**Comparing density, volume per atom and minimum direct gap across crystals of three elements**

All values in the table are calculated results: the density, volume per atom and minimum direct gap of 8 crystals of three elements, obtained with LDA in SIESTA 5.4.2.

```
crystal           density (g/cm³)  volume per atom (Å³)  minimum direct gap (eV)
CdPbSe2 (R-3m)               8.00                24.778                     0.69
MgZn3O4 (P3m1)               5.13                11.519                     1.42
Sc3InN4 (P4/mmm)             5.61                11.310                     0.15
NaAlO2 (R-3m)                3.73                 9.124                     5.30
AlInP2 (P3m1)                3.75                22.569                     1.65
GaB2As3 (P3m1)               5.37                16.287                     0.56
ScAlO3 (I4/mcm)              4.40                 9.050                     2.66
WMoO6 (Cmcm)                 5.73                13.612                     0.27
```

When we compare the density with the minimum direct gap, we see that a higher density usually comes with a smaller minimum direct gap. This does not hold for CdPbSe2 and Sc3InN4, though: the density of CdPbSe2 is higher (8.00 g/cm³ compared with 5.61 g/cm³), yet its minimum direct gap is larger than that of Sc3InN4 (0.69 eV compared with 0.15 eV).

Looking at the density, the two ends are CdPbSe2 (8.00 g/cm³) and NaAlO2 (3.73 g/cm³). NaAlO2 and AlInP2 have nearly the same density (3.73 g/cm³ and 3.75 g/cm³), but their minimum direct gaps are clearly different (5.30 eV and 1.65 eV). We split the table into the 3 crystals that contain aluminium and the others. The mean density is 3.96 g/cm³ for the first group and 5.97 g/cm³ for the second. Compared with measurements, LDA usually gives slightly smaller volumes and therefore slightly higher densities.